# Computed outward shift of the neighbours and maximum shift of a host atom of nitrogen vacancies

Each row is one of 8 nitrogen vacancies. The columns give the outward shift of the neighbours and maximum shift of a host atom. These are calculated values, obtained with PET-MAD-S 1.6+D3(BJ) in UPET.

| crystal | crystal structure | defect | mean outward shift of neighbours (Å) | max. shift of a host atom (Å) |
|---|---|---|---|---|
| AlIn2N3 | P3m1 | N vacancy (site 6 of 6), cell of 47 atoms | 0.046 | 0.36 |
| YSc4N5 | Immm | N vacancy (site 2 of 3), cell of 29 atoms | 0.093 | 0.13 |
| Ge3N4 | P31c | N vacancy (site 2 of 4), cell of 27 atoms | -0.082 | 0.15 |
| ScAlInN3 | P3m1 | N vacancy (next to 3 In and 3 Sc), −1.5% biaxial strain in the (0001) plane, cell of 23 atoms | -0.021 | 0.09 |
| Sc3Al4GaN8 | R-3m | N vacancy (next to 3 Al and 3 Sc), cell of 31 atoms | 0.005 | 0.02 |
| Si3Ge3N8 | P-6 | N vacancy (next to 2 Ge and 1 Si), cell of 27 atoms | -0.053 | 0.13 |
| Hf3N4 | I-43d | N vacancy, cell of 27 atoms | -0.015 | 0.12 |
| TaNb5N6 | Pmm2 | N vacancy (site 2 of 4), cell of 23 atoms | 0.005 | 0.02 |

Knowing the outward shift of the neighbours of a crystal here does not help predict its maximum shift of a host atom.